**Calculated surface energy and mean nearest-neighbour distance for films that contain germanium**

Let us work through a set of 6 films that contain germanium. Their surface energy and mean nearest-neighbour distance were calculated with UPET 0.3.1 at the PET-OMat-S level and are listed below.

| crystal | crystal structure | film | surface energy (J/m²) | mean nearest-neighbour distance (Å) |
|---|---|---|---|---|
| Hf2CoCuGe2(11-20) | R3m | 4.1 Å | 1.71 | 2.423 |
| NiPdGe2(010) | Pmn2_1 | 11.3 Å | 1.27 | 2.443 |
| SrHfRu2Ge2(100) | Pmn2_1 | 6.6 Å | 1.07 | 2.582 |
| BaAg2Ge2(100) | I4/mmm | 9.1 Å | 0.65 | 2.776 |
| SrGe2(11-20) | CdI2 type | 10.5 Å | 0.64 | 2.788 |
| SiGeSn2(010) | Fmm2 | 10.5 Å | 0.33 | 2.647 |

As a rule, a higher surface energy tends to come with a smaller mean nearest-neighbour distance in this table, though not in every case. A departure from this is found for BaAg2Ge2(100) and SiGeSn2(010). Although the surface energy of BaAg2Ge2(100) is higher (0.65 J/m² versus 0.33 J/m²), its mean nearest-neighbour distance is larger (2.776 Å versus 2.647 Å). The surface energy ranges from 0.33 J/m² for SiGeSn2(010) up to 1.71 J/m² for Hf2CoCuGe2(11-20).